The table covers 6 crystals of space group P3m1. Its columns give the Debye temperature, maximum zone-centre phonon frequency without LO shift, elastic constant C44 and elastic constant C12. Every value comes from a calculation with PET-MAD-S 1.6 in UPET.

```
crystal     elastic Debye temperature (K)  max. phonon at Γ, no LO shift (cm⁻¹)  C44 (GPa)  C12 (GPa)
LuMgCuAs2                           309.2                                   309      41.16      42.56
Zn4TeSe2S                           274.9                                   304      24.85      42.06
MgZn2Cd3S6                          261.0                                   400      16.84      50.04
AlGa2Sb3                            250.8                                   329      24.00      31.20
MgZnCd4S6                           239.0                                   384      15.59      50.65
In6SbAs3N2                          233.8                                   524      22.95      49.68
```

The Debye temperature is highest for LuMgCuAs2 and lowest for In6SbAs3N2. The values are 309.2 K and 233.8 K. Where the Debye temperature is higher, the maximum zone-centre phonon frequency without LO shift is mostly lower. Check LuMgCuAs2 and Zn4TeSe2S for yourself. LuMgCuAs2 has the higher Debye temperature (309.2 K, against 274.9 K for Zn4TeSe2S), yet its maximum zone-centre phonon frequency without LO shift (309 cm⁻¹) is higher than that of Zn4TeSe2S (304 cm⁻¹).